The table covers 8 point defects in crystals that contain carbon. Its columns give the maximum gap near the Fermi level, distance to the site's neighbours and change in volume per atom. Every value comes from a calculation with r2SCAN in the unnamed plane-wave code.

```
crystal   crystal structure                      defect  max. gap near the Fermi level (eV)  mean distance to neighbours (Å)  change in volume (%)
CdCN2                  R-3m                    12.5% Ga                                2.13                             2.15                -2.674
Cd2AgCCl               P4mm   N-doped, cell of 40 atoms                                0.76                             2.29                 0.443
Si3SnC4               P-43m  Bi-doped, cell of 64 atoms                                2.08                             2.16                 0.488
SiC                     R3m                    3.12% Ga                                1.91                             1.99                 0.600
C                   diamond                     6.25% N                                2.60                             1.61                 1.268
Y2CN2O2            P6_3/mmc  Si-doped, cell of 42 atoms                                2.42                             1.57                 1.792
TiSiC2                   Cm  As-doped, cell of 40 atoms                                0.48                             2.31                 3.355
ZnCN2                 I-42d  As-doped, cell of 32 atoms                                3.05                             1.79                 5.288
```

In most pairs of crystals, the one with the larger maximum gap near the Fermi level has the smaller distance to the site's neighbours. Check As-doped ZnCN2 and Si-doped Y2CN2O2 for yourself. As-doped ZnCN2 has the larger maximum gap near the Fermi level (3.05 eV, against 2.42 eV for Si-doped Y2CN2O2), yet its distance to the site's neighbours (1.79 Å) is larger than that of Si-doped Y2CN2O2 (1.57 Å). Averaged over the 3 crystals that contain nitrogen, the maximum gap near the Fermi level is 2.53 eV. Averaged over the others, it is 1.57 eV.